# Electron affinity, ionisation energy and minimum direct gap of films that contain arsenic

All values of electron affinity, ionisation energy and minimum direct gap in this table come from PBE calculations performed with Quantum ESPRESSO on 15 films that contain arsenic.

```
crystal             crystal structure                    film  electron affinity (eV)  ionisation energy (eV)  minimum direct gap (eV)
Al4GaAs5(11-20)                   R3m                   4.1 Å                    3.69                    5.53                    1.996
Al4GaAs2P3(100)                  Imm2                   7.9 Å                    4.17                    5.51                    1.367
In5AsP4(100)                     Imm2                   6.4 Å                    4.46                    5.15                    0.894
In4AsP2N(11-20)                   R3m                   8.2 Å                    4.44                    5.17                    0.729
Ga4InSb2As3(010)                 Imm2                   8.5 Å                    4.15                    4.51                    0.364
AlGa2As2P(11-20)                 P3m1                   4.0 Å                    3.65                    5.47                    1.893
Al2GaAs3(100)                       –  8 Å, As at the surface                    4.09                    5.23                    1.531
Ga5Sb3As2(11-20)                  R3m                   6.4 Å                    4.52                    4.76                    0.473
AlInAsP(11-20)                    R3m                   4.1 Å                    3.61                    5.56                    1.987
AlGa2As2N(010)                   Imm2                   3.8 Å                    3.76                    4.49                    0.732
Ga3As2N(100)                     Imm2                   5.7 Å                    4.40                    5.14                    1.009
Al4GaSbAs4(11-20)                 R3m                   6.2 Å                    4.91                    5.13                    0.226
GaAlAs2(11-20)                    R3m                   4.1 Å                    3.68                    5.42                    1.848
Ga5As3P2(11-20)                   R3m                   4.0 Å                    3.68                    5.37                    1.855
Al2Ga2InAs5(11-20)                R3m                   6.2 Å                    4.74                    5.14                    0.563
```

Moving to entries with a higher ionisation energy, one usually finds that the minimum direct gap is larger as well. An exception is Al4GaAs2P3(100): its ionisation energy (5.51 eV) is higher than that of Ga5As3P2(11-20) (5.37 eV), yet its minimum direct gap, 1.367 eV, is smaller than that of Ga5As3P2(11-20) (1.855 eV).